Crystals that contain tellurium and their effective electron mass, electronic permittivity and maximum zone-centre phonon frequency without LO shift

Calculated values of effective electron mass, electronic permittivity and maximum zone-centre phonon frequency without LO shift are reported here for 6 crystals that contain tellurium. They were obtained with Quantum ESPRESSO 7.5 at the PBE level.

| crystal | structure | electron mass (mₑ) | electronic relative permittivity | max. phonon at Γ, no LO shift (cm⁻¹) |
|---|---|---|---|---|
| Na2Te | antifluorite | 0.21 | 4.3 | 151 |
| TeO2 | P4_32_12 | 0.82 | 5.7 | 710 |
| BeTe | zinc blende | 0.35 | 7.5 | 457 |
| B2TeS2 | I4_1md | 0.94 | 8.3 | 757 |
| TaCu3Te4 | P-43m | 1.00 | 9.2 | 218 |
| Li2Te | antifluorite | 0.36 | 5.0 | 296 |

Across the table, the effective electron mass is largest for TaCu3Te4 (1.00 mₑ) and smallest for Na2Te (0.21 mₑ). The electronic permittivity and the effective electron mass are positively correlated in this set, in that a higher electronic permittivity usually goes together with a larger effective electron mass. The trend does not hold for BeTe and TeO2. The electronic permittivity is higher for BeTe (7.5) than for TeO2 (5.7), but the effective electron mass of BeTe, 0.35 mₑ, is smaller than the 0.82 mₑ of TeO2.